## Formation energy and net spin moment per atom, crystals that contain cobalt

Formation energy and net spin moment per atom of 7 crystals that contain cobalt, from PBE calculations in SIESTA. Mean atomic mass: from the formula, not from the calculations.

```
crystal     structure  formation energy (eV/atom)  mean atomic mass (u)  net moment per atom (μB)
Co3Ni2W2         I4mm                        0.09                 94.55                       0.7
MnFe4Co3         Cmm2                        0.01                 56.89                       2.1
Fe2Co3Ni2        I4mm                        0.00                 57.98                       1.6
MnCoNi3Pt3       Pmm2                       −0.17                109.40                       1.1
MnCo4W3P4          Pm                       −0.46                 80.51                       0.3
CoSnO2           Pmmm                       −0.63                 52.41                       0.0
Be3CoO4          Amm2                       −2.17                 18.75                       0.4
```

The largest net spin moment per atom belongs to MnFe4Co3 at 2.1 μB, the smallest net spin moment per atom to CoSnO2 at 0.0 μB. On the whole, the higher the formation energy, the larger the net spin moment per atom. Against the trend, Co3Ni2W2 has a higher formation energy than Fe2Co3Ni2, 0.09 eV/atom against 0.00 eV/atom, while its net spin moment per atom of 0.7 μB is smaller than the 1.6 μB of Fe2Co3Ni2.